We calculated the lattice parameter a and Poisson's ratio for 10 crystals of space group Pmm2 that contain platinum using SevenNet-0 in SevenNet 0.13.0, and the results are gathered in the table.

```
crystal      a (Å)  Poisson's ratio
PdPtTeSe      3.80             0.44
Ni2PdPt       2.73             0.40
CoCuAuPt      2.77             0.39
PtIrWMo       2.76             0.39
Fe2Co2Ni3Pt   3.54             0.38
Fe2Ni2AuPt3   3.75             0.37
MnFeCo2Pt4    3.81             0.36
Fe3Co4Ni4Pt   3.57             0.36
Fe3Co4Pd4Pt   3.77             0.34
MnCoNiPt      2.64             0.32
```

Of all entries, MnFeCo2Pt4 has the largest lattice parameter a (3.81 Å) and MnCoNiPt has the smallest lattice parameter a (2.64 Å). Knowing the Poisson's ratio of a crystal here tells you little about its lattice parameter a, because the two do not track each other in any clear way. The 5 crystals that contain iron have a mean lattice parameter a of 3.69 Å. The others average 2.94 Å.

Keep in mind that such calculations say nothing about whether each of these crystals can actually be made. Some are known only from calculations.